Band gap, electron affinity and ionisation energy of sheets that contain antimony

The table lists the band gap, electron affinity and ionisation energy of 14 sheets that contain antimony, calculated with r2SCAN+rVV10 in VASP. The crystal structures were relaxed beforehand with r2SCAN+D3(BJ).

| crystal | form | band gap (eV) | electron affinity (eV) | ionisation energy (eV) |
|---|---|---|---|---|
| BiSb5Te9 | 2 layers | 0.6 | 4.32 | 4.957 |
| Sb6Te7Se2 | 2 layers | 0.6 | 4.40 | 5.005 |
| Sb4Te5Se | single layer | 0.7 | 4.29 | 5.035 |
| Bi2Sb2Te5Se | 3 layers | 0.5 | 4.57 | 5.050 |
| Bi3SbTe6 | single layer | 1.1 | 4.32 | 5.439 |
| Sb2Se3 | single layer | 0.8 | 4.82 | 5.587 |
| AgSbP2Se6 | single layer | 1.6 | 3.99 | 5.609 |
| Sb2S3 | 2 layers | 1.5 | 4.10 | 5.627 |
| BiSbTeSe2 | parallel, Se over Te | 0.9 | 4.74 | 5.644 |
| BiSb3Te2Se4 | single layer | 1.1 | 4.66 | 5.773 |
| SbAsI6 | single layer | 2.3 | 3.96 | 6.234 |
| Ge3Sb2O9 | single layer | 4.7 | 1.97 | 6.661 |
| SbPO4 | 2 layers | 4.6 | 2.09 | 6.698 |
| SbAsO4 | 2 layers | 3.9 | 2.80 | 6.726 |

Range of the band gap: from 0.5 eV for Bi2Sb2Te5Se to 4.7 eV for Ge3Sb2O9. In most cases, the crystal with the larger band gap also has the higher ionisation energy. Counterexample: AgSbP2Se6 and BiSb3Te2Se4. Band gap: 1.6 eV and 1.1 eV. Ionisation energy: 5.609 eV and 5.773 eV. So AgSbP2Se6 has the larger band gap and yet the lower ionisation energy. Average band gap of the 3 crystals that contain oxygen: 4.4 eV. Of the others: 1.1 eV.